Calculation of volume per atom and Fermi velocity for crystals of the NiAs type

The table lists the volume per atom and Fermi velocity of 8 crystals of the NiAs type, as calculated at the TPSS level with VASP.

\begin{tabular}{lrr}
\hline
crystal & volume per atom (Å³) & mean Fermi velocity (×10⁵ m/s) \\
\hline
NbN & 11.118 & 4.466 \\
NbC & 12.054 & 4.239 \\
NiS & 13.251 & 3.364 \\
NiSe & 15.245 & 4.123 \\
TaS & 15.385 & 6.116 \\
AgPt & 15.991 & 8.508 \\
NbAs & 17.609 & 2.983 \\
AlSb & 23.456 & 7.301 \\
\hline
\end{tabular}

The extremes of the volume per atom are given by AlSb with 23.456 Å³ at the upper end and by NbN with 11.118 Å³ at the lower end. No systematic dependence of the Fermi velocity on the volume per atom can be discerned from these data.